Point defects in crystals that contain carbon: distance to the site's neighbours and change in volume per atom

So we have 15 point defects in crystals that contain carbon. For each, the table shows the distance to the site's neighbours and change in volume per atom, calculated with PET-OMat-S. The code was UPET.

| crystal | crystal structure | defect | mean distance to neighbours (Å) | change in volume (%) |
|---|---|---|---|---|
| Zr4CN3 | Pmmm | Se-doped, cell of 32 atoms | 2.55 | 3.88 |
| Zr2CN | R-3m | Si-doped, cell of 32 atoms | 2.48 | 2.90 |
| WSiC2 | P3m1 | As-doped, −0.5% biaxial strain in the (0001) plane, cell of 32 atoms | 2.24 | 1.98 |
| V2InC | P6_3/mmc | 12.5% Cl, +1.5% biaxial strain in the (0001) plane | 2.28 | 1.45 |
| Si4Ge3C | R3m | 25% Al | 2.47 | 1.18 |
| TiTaSi2C4 | P3m1 | 12.5% Al | 2.03 | 1.13 |
| Ti2AlC | P6_3/mmc | B-doped, cell of 32 atoms | 2.16 | 0.99 |
| Si5SnC6 | P3m1 | Ga-doped, cell of 48 atoms | 2.03 | 0.92 |
| SiGePbC | P3m1 | 12.5% As, −2.4% biaxial strain in the (0001) plane | 2.45 | 0.75 |
| Ti4AlGeC2 | P-6m2 | Hg-doped, −1.2% biaxial strain in the (0001) plane, cell of 32 atoms | 2.99 | 0.72 |
| Si3Ge2SnC2 | P3m1 | Sb-doped, cell of 32 atoms | 2.22 | 0.53 |
| TaSiC2 | P6_3mc | Fe-doped, cell of 32 atoms | 1.99 | 0.25 |
| Ta3Mo3Si2C4 | P-3m1 | 11.1% V | 2.07 | -0.58 |
| SiC | P6_3mc | 6.25% N | 1.92 | -0.82 |
| Si2Ge2SnC | P3m1 | 12.5% B, −2% biaxial strain in the (0001) plane | 1.61 | -1.33 |

The change in volume per atom runs from -1.33 % for Si2Ge2SnC with 12.5% B up to 3.88 % for Se-doped Zr4CN3. Put the distance to the site's neighbours next to the change in volume per atom. Mostly, when one goes up, so does the other. The trend isn't perfect. Compare Hg-doped Ti4AlGeC2 with As-doped WSiC2. Distance to the site's neighbours: 2.99 Å and 2.24 Å. Change in volume per atom: 0.72 % and 1.98 %. So Hg-doped Ti4AlGeC2 has the larger distance to the site's neighbours, but its change in volume per atom is smaller. Compare Si-doped Zr2CN and SiGePbC with 12.5% As. The distance to the site's neighbours is almost the same, 2.48 Å and 2.45 Å. The change in volume per atom isn't: 2.90 % against 0.75 %. There are 10 crystals here that contain silicon. On average their change in volume per atom is 0.40 %, against 1.99 % for the remaining ones.